This report covers 12 films that contain oxygen. For each of them I calculated the electron affinity, minimum direct gap, mean nearest-neighbour distance and surface energy with r2SCAN+D3(BJ) in the unnamed plane-wave code, and the table gives the values.

| crystal | crystal structure | film | electron affinity (eV) | minimum direct gap (eV) | mean nearest-neighbour distance (Å) | surface energy (J/m²) |
|---|---|---|---|---|---|---|
| Ag2SeO4(001) | Fddd | 6.3 Å | 5.30 | 1.586 | 1.86 | 0.478 |
| SrO2(100) | Cmcm | 7.7 Å | 1.35 | 2.975 | 1.82 | 0.534 |
| RbSrCO3F(11-20) | P-6m2 | 13.2 Å | 1.25 | 4.312 | 1.84 | 0.604 |
| Nb2O5(010) | Pmmn | 19.3 Å | 4.46 | 2.249 | 1.86 | 0.935 |
| MgTiO3(11-20) | R3c | 7.6 Å | 3.81 | 3.523 | 1.87 | 1.817 |
| ScAlO3(11-20) | R3c | 5.1 Å | 2.55 | 4.166 | 1.88 | 1.843 |
| Rh2O3(0001) | R-3c | 14.0 Å | 4.36 | 0.726 | 1.99 | 1.865 |
| Ga2SiGeO7(010) | Cm | 4.1 Å | 4.96 | 1.405 | 1.76 | 2.078 |
| MgZnO2(010) | C2/m | 6.0 Å | 3.51 | 1.539 | 1.99 | 2.284 |
| SnO2(001) | rutile | 9.7 Å | 5.57 | 1.252 | 2.00 | 2.298 |
| Al2O3(10-11) | R-3c | 9.9 Å | 2.87 | 4.553 | 1.79 | 2.757 |
| SiO2(001) | rutile | 9.4 Å | 3.60 | 3.408 | 1.71 | 3.229 |

I see a general tendency for a larger minimum direct gap to go with a smaller electron affinity. I note an exception in Ag2SeO4(001) compared with Rh2O3(0001): its minimum direct gap is larger (1.586 eV versus 0.726 eV), while its electron affinity is larger (5.30 eV versus 4.36 eV). The minimum direct gap ranges from 0.726 eV for Rh2O3(0001) to 4.553 eV for Al2O3(10-11).